Calculated formation energy, lattice parameter b and density of states near the Fermi level of crystals of space group Pmmm that contain iridium

The table below gives the formation energy, lattice parameter b and density of states near the Fermi level of 8 crystals of space group Pmmm that contain iridium. All values come from r2SCAN calculations carried out in the unnamed code.

```
crystal     formation energy (eV/atom)  b (Å)  DOS within 0.2 eV of the Fermi level (states/eV per atom)
NiIrW2                          -0.086   3.87                                                        0.7
IrRuWMo                         -0.135   3.90                                                        0.7
RhIrWMo                         -0.248   3.89                                                        0.5
PtIrWMo                         -0.282   3.87                                                        0.5
AlIrWMo                         -0.297   4.23                                                        0.4
Al5Ir                           -0.337   3.80                                                        0.4
TiIrSi2                         -0.526   3.84                                                        0.5
Al4CoNi2Ir                      -0.716   5.77                                                        0.4
```

Knowing the density of states near the Fermi level of a crystal in this table tells little about its lattice parameter b. Among these crystals, Al4CoNi2Ir has the largest lattice parameter b, 5.77 Å, and Al5Ir the smallest, 3.80 Å.